The table below holds density, band gap and effective hole mass for 12 crystals that contain sulfur. All values were calculated with RPBE using SIESTA 5.4.2.

| crystal | structure | density (g/cm³) | band gap (eV) | hole mass (mₑ) |
|---|---|---|---|---|
| Mg2C2S3O3 | C2 | 1.84 | 2.4 | 4.24 |
| ZrSn3S8 | R-3m | 3.82 | 0.7 | 1.12 |
| Be2HgS3 | P6_3mc | 4.77 | 1.1 | 0.56 |
| Cd3Pb3Te3SeS2 | Cm | 6.94 | 0.4 | 0.48 |
| Cd3Pb3Te3Se2S | Cm | 7.02 | 0.3 | 0.47 |
| TaPb2BiS6 | C2/m | 6.30 | 0.5 | 0.44 |
| Zn3Be3Se5S | P3m1 | 4.43 | 2.1 | 0.44 |
| BeCd3Se2S2 | P3m1 | 4.66 | 1.2 | 0.43 |
| MgCd3Se2S2 | P3m1 | 4.32 | 1.2 | 0.42 |
| ZnBe3TeSe2S | Cm | 4.25 | 1.9 | 0.36 |
| ZnBe3Te3S | R3m | 4.60 | 2.1 | 0.31 |
| GaCuSeS | Cc | 4.54 | 0.4 | 0.26 |

The highest density belongs to Cd3Pb3Te3Se2S (7.02 g/cm³) and the lowest to Mg2C2S3O3 (1.84 g/cm³). In most rows a higher density goes with a smaller band gap. ZnBe3Te3S and ZrSn3S8 go against the trend. Density: 4.60 g/cm³ and 3.82 g/cm³. Band gap: 2.1 eV and 0.7 eV, so the band gap of ZnBe3Te3S is larger. Another exception: the density of Be2HgS3 is higher than that of GaCuSeS (4.77 g/cm³ vs. 4.54 g/cm³), yet the band gap of Be2HgS3 is larger (1.1 eV vs. 0.4 eV). The 3 crystals that contain lead average 6.75 g/cm³ in density. The others average 4.14 g/cm³.